Table of Fermi velocity and density of states near the Fermi level for crystals of space group I4mm

The Fermi velocity and density of states near the Fermi level of 8 crystals of space group I4mm follow. They were calculated with VASP, using LAK. A relaxation with PBE preceded these calculations. The mass column needs no calculation. The formula fixes it.

| crystal | mean atomic mass (u) | mean Fermi velocity (×10⁵ m/s) | DOS within 0.2 eV of the Fermi level (states/eV per atom) |
|---|---|---|---|
| CoCuPt | 105.9 | 5.3 | 0.456 |
| CoPdPt | 120.1 | 5.6 | 0.584 |
| AlCoRu | 62.3 | 3.7 | 0.602 |
| CoNiCu | 60.4 | 3.8 | 0.665 |
| CoCuRu | 74.5 | 3.9 | 0.865 |
| CoNiPd | 74.7 | 3.4 | 0.873 |
| AlCuRu | 63.9 | 3.0 | 0.958 |
| AlRhRu | 77.0 | 2.7 | 1.271 |

There is a negative tendency. Where the density of states near the Fermi level is higher, the Fermi velocity is mostly lower. Not every pair fits. For CoCuRu the density of states near the Fermi level is 0.865 states/eV per atom and the Fermi velocity is 3.9 ×10⁵ m/s. For AlCoRu they are 0.602 states/eV per atom and 3.7 ×10⁵ m/s. The Fermi velocity of CoCuRu is higher, although its density of states near the Fermi level is higher. Crystals that contain ruthenium: 4 entries, mean density of states near the Fermi level 0.924 states/eV per atom. All others: mean density of states near the Fermi level 0.644 states/eV per atom.